Volume per atom and density of crystals of space group Cm that contain silicon

The 7 crystals of space group Cm that contain silicon in the table come with their volume per atom and density. These are PBE results from VASP 6.6.1.

```
crystal,volume per atom (Å³),density (g/cm³)
Si7GeSn3C3,18.5,4.2
Si2SnC5,10.9,4.5
Si5Sn2Pb,26.3,4.6
FeCoNi2Si8,13.0,4.9
SiGe8Sn,24.8,4.9
HfSi2Ge3,21.0,6.0
Hf2TiSi3C6,12.8,6.1
```

We see no clear pattern between volume per atom and density in this set. Density follows directly from mean atomic mass and volume per atom. It is their ratio. Using u and Å³, the ratio times 1.6605 is the density in g/cm³. The 3 crystals that contain carbon have a mean volume per atom of 14.1 Å³. The others average 21.3 Å³. The largest volume per atom in the table belongs to Si5Sn2Pb, at 26.3 Å³. The smallest belongs to Si2SnC5, at 10.9 Å³.